This table gathers the minimum direct gap and surface energy of 10 films with (0001) faces, all computed at the PBE level with SIESTA.

```json
[
  {"crystal": "Si3N4(0001)", "crystal structure": "P6_3/m", "film": "5.8 Å", "minimum direct gap (eV)": 2.11, "surface energy (J/m²)": 2.7},
  {"crystal": "GaInO3(0001)", "crystal structure": "R-3", "film": "14.3 Å", "minimum direct gap (eV)": 1.62, "surface energy (J/m²)": 1.1},
  {"crystal": "Ga2O3(0001)", "crystal structure": "R-3c", "film": "4.5 Å", "minimum direct gap (eV)": 2.32, "surface energy (J/m²)": 1.1},
  {"crystal": "YOF(0001)", "crystal structure": "R-3m", "film": "6.3 Å", "minimum direct gap (eV)": 5.30, "surface energy (J/m²)": 1.0},
  {"crystal": "TiC(0001)", "crystal structure": "P6_3/mmc", "film": "8.6 Å", "minimum direct gap (eV)": 0.45, "surface energy (J/m²)": 1.8},
  {"crystal": "Al2O3(0001)", "crystal structure": "R-3c", "film": "4.4 Å", "minimum direct gap (eV)": 3.51, "surface energy (J/m²)": 1.9},
  {"crystal": "Sc2O3(0001)", "crystal structure": "P-3m1", "film": "11.1 Å", "minimum direct gap (eV)": 3.91, "surface energy (J/m²)": 0.5},
  {"crystal": "Li3Sb(0001)", "crystal structure": "P6_3/mmc", "film": "12.5 Å", "minimum direct gap (eV)": 1.69, "surface energy (J/m²)": 0.4},
  {"crystal": "SiO2(0001)", "crystal structure": "P3_121", "film": "5.5 Å", "minimum direct gap (eV)": 3.56, "surface energy (J/m²)": 2.3},
  {"crystal": "Y2O3(0001)", "crystal structure": "R-3c", "film": "5.1 Å", "minimum direct gap (eV)": 2.93, "surface energy (J/m²)": 1.3}
]
```

The largest minimum direct gap in the table belongs to YOF(0001) (5.30 eV), the smallest to TiC(0001) (0.45 eV). No consistent connection between minimum direct gap and surface energy can be read from these values. A mean minimum direct gap of 3.31 eV is found for the 7 entries that contain oxygen, compared with 1.42 eV for the rest.